Films with (110) faces: mean nearest-neighbour distance and density of states near the Fermi level

Using the unnamed code with r2SCAN, the mean nearest-neighbour distance and density of states near the Fermi level were calculated for 8 films with (110) faces, and the results are collected below.

\begin{tabular}{lrrrr}
\hline
crystal & crystal structure & film & mean nearest-neighbour distance (Å) & DOS within 0.2 eV of the Fermi level (states/eV per atom) \\
\hline
PaSO(110) & half-Heusler & 4.2 Å & 2.256 & 1.7 \\
Ca(110) & fcc & 5.9 Å & 3.792 & 1.5 \\
Ti2N(110) & rutile & 3.5 Å & 2.011 & 0.8 \\
Ti2FeRu(110) & – & 8 Å, Ru at the surface & 2.528 & 0.7 \\
MgNi2Sn(110) & Heusler & 10.8 Å & 2.581 & 0.5 \\
Li(110) & fcc & 9.2 Å & 3.067 & 0.5 \\
RuOsB4(110) & Pmm2 & 4.9 Å & 1.865 & 0.4 \\
Sc5As4Se(110) & I4/m & 18.1 Å & 2.646 & 0.2 \\
\hline
\end{tabular}

Comparing mean nearest-neighbour distance with density of states near the Fermi level across the table reveals no clear trend. The largest mean nearest-neighbour distance in the table belongs to Ca(110) (3.792 Å). The smallest belongs to RuOsB4(110) (1.865 Å).